# Table of energy above the bulk, ionisation energy, layer spacing and band gap for sheets that contain sulfur

The table lists the energy above the bulk, ionisation energy, layer spacing and band gap of 7 sheets that contain sulfur, calculated with r2SCAN+rVV10 in VASP.

```
crystal,form,energy above the bulk (J/m²),ionisation energy (eV),layer spacing (Å),band gap (eV)
SnS2,5 layers,0.3,7.020,5.9744,1.8
ZrS2,2 layers,0.3,6.771,5.8899,1.5
WS2,4 layers,0.4,5.370,6.2616,1.3
PdS2,2 layers,0.4,5.341,3.7604,0.8
MnPS3,2 layers,0.3,5.700,6.4790,0.8
Ge2Sb2S5,2 layers,0.3,5.416,15.5522,0.6
CoC2S2N2,2 layers,0.3,5.134,5.7632,0.1
```

As a tendency, the ionisation energy increases with the band gap. The tendency does not hold for WS2 and MnPS3. Although WS2 has a larger band gap, 1.3 eV against 0.8 eV, its ionisation energy of 5.370 eV is lower than the 5.700 eV of MnPS3.